**Table of band gaps for crystals of space group Amm2 that contain selenium**

The values in the table are computed ones: the band gaps of 8 crystals of space group Amm2 that contain selenium, from HSE06@PBE runs in GPAW 26.7.0. Before these calculations, the structures had already been relaxed with PBE. The mean atomic mass is included for reference and is simply worked out from the formula of each crystal.

| crystal | mean atomic mass (u) | band gap (eV) |
|---|---|---|
| Cd4TeSe2S | 95.9 | 0.86 |
| Cd4TeSe3 | 101.8 | 0.94 |
| GaTlTeSe | 120.2 | 0.94 |
| Sr2Zr2Se5O | 76.9 | 1.21 |
| Cs2Y2Cd2Te5Se | 115.5 | 2.28 |
| Zn4SeS3 | 54.6 | 2.70 |
| Mg3ZnSeS3 | 39.2 | 3.37 |
| Cd2SeSO8 | 38.7 | 3.88 |

Sorted from the largest band gap to the smallest band gap, the list starts with Cd2SeSO8 at 3.88 eV and ends with Cd4TeSe2S at 0.86 eV. If you compare two crystals from the table, the one with the higher mean atomic mass usually has the smaller band gap.

Compare Cs2Y2Cd2Te5Se with Cd4TeSe2S. Although Cs2Y2Cd2Te5Se has a higher mean atomic mass (115.5 u versus 95.9 u), its band gap is larger (2.28 eV versus 0.86 eV). The mean band gap is 1.25 eV among the 4 crystals that contain tellurium and 2.79 eV among the rest.